Films with (010) faces: minimum direct gap and ionisation energy

Below are minimum direct gap and ionisation energy for 12 films with (010) faces. These are calculated values, obtained with r2SCAN in the unnamed plane-wave code.

| crystal | crystal structure | film | minimum direct gap (eV) | ionisation energy (eV) |
|---|---|---|---|---|
| SiO2(010) | Pna2_1 | 10.7 Å | 4.483 | 8.3 |
| Mg2Zn4Te3S3(010) | Cm | 6.2 Å | 3.040 | 6.1 |
| Na3Ag2Cl5(010) | Immm | 5.5 Å | 2.951 | 5.7 |
| SnSiO4(010) | Cmmm | 6.4 Å | 2.394 | 7.8 |
| GaAlP2(010) | Pmc2_1 | 20.0 Å | 1.939 | 5.6 |
| SrS3(010) | Aea2 | 16.1 Å | 1.494 | 5.1 |
| CdGeN2(010) | Pna2_1 | 13.7 Å | 1.417 | 5.9 |
| Cd2Hg3Te3Se2(010) | Cm | 9.2 Å | 1.178 | 5.4 |
| YGaIn2N4(010) | Cm | 8.9 Å | 0.922 | 4.5 |
| Ga10Hg5Te4Se6(010) | – | 9 Å, Te at the surface | 0.789 | 4.9 |
| Al2Ga2AsP3(010) | Cm | 5.9 Å | 0.729 | 5.7 |
| Cd4PbS5(010) | C2/m | 5.8 Å | 0.221 | 4.9 |

Of all crystals listed, SiO2(010) has the largest minimum direct gap (4.483 eV) and Cd4PbS5(010) the smallest (0.221 eV). Crystals with a higher ionisation energy mostly have a larger minimum direct gap as well.

An exception: Al2Ga2AsP3(010) has a higher ionisation energy than SrS3(010) (5.7 eV against 5.1 eV), yet its minimum direct gap of 0.729 eV is smaller than the 1.494 eV of SrS3(010). Splitting the table, the 3 crystals that contain cadmium average 0.939 eV in minimum direct gap. The others average 2.082 eV.